Calculated with PET-OMat-S in UPET, the outward shift of the neighbours and defect formation energy of 13 point defects in crystals that contain nitrogen are collected in the table below.

| crystal | crystal structure | defect | mean outward shift of neighbours (Å) | defect formation energy (eV) |
|---|---|---|---|---|
| Al2GaBN4 | Fmm2 | B-on-Ga antisite, cell of 32 atoms | -0.279 | -0.5 |
| Ta2CN | P3m1 | C vacancy, cell of 35 atoms | -0.223 | 0.4 |
| GaIn3N4 | P-43m | Ga-on-In antisite, cell of 32 atoms | -0.159 | -0.9 |
| Sc4AlN5 | R-3m | Al-on-Sc antisite (site 1 of 2), cell of 40 atoms | -0.076 | 2.0 |
| AlGa4InN6 | P3m1 | Al-on-Ga antisite (site 1 of 4), cell of 36 atoms | -0.056 | -1.8 |
| TaMoN2 | P-3m1 | Ta-on-Mo antisite (site 1 of 2), cell of 32 atoms | 0.000 | -1.0 |
| WMo3N4 | P-3m1 | Mo vacancy (site 2 of 2), cell of 31 atoms | 0.007 | -0.1 |
| AlIn2N3 | Cmc2_1 | N vacancy (next to 2 Al and 2 In), cell of 23 atoms | 0.017 | 2.5 |
| Al6C3N2 | R-3m | C-on-Al antisite (next to 1 C and 3 N), cell of 33 atoms | 0.025 | 4.2 |
| Sc2AlN3 | P2/m | Sc vacancy (site 3 of 3), cell of 23 atoms | 0.067 | 9.5 |
| Zr6CN5 | Cmmm | Zr vacancy (site 3 of 4), cell of 23 atoms | 0.078 | 4.2 |
| ZrHf4CN4 | R3m | Hf vacancy (site 2 of 4), cell of 29 atoms | 0.101 | 4.6 |
| Ge3N4 | P6_3/m | Ge-on-N antisite (site 2 of 2), cell of 28 atoms | 0.354 | 4.0 |

Of all entries, the Ge-on-N antisite in Ge3N4 has the largest outward shift of the neighbours at 0.354 Å, while the B-on-Ga antisite in Al2GaBN4 has the smallest at -0.279 Å. Where defect formation energy is higher, outward shift of the neighbours is usually larger too.

Compare the C vacancy in Ta2CN with the Ta-on-Mo antisite in TaMoN2. The defect formation energy of the C vacancy in Ta2CN is higher (0.4 eV against -1.0 eV), yet its outward shift of the neighbours (-0.223 Å) is smaller than that of the Ta-on-Mo antisite in TaMoN2 (0.000 Å). Splitting the table, the 3 crystals that contain gallium average -0.165 Å in outward shift of the neighbours, while the remaining ones average 0.035 Å.

For these neutral defects, the energies assume exchange of atoms with the pure elements.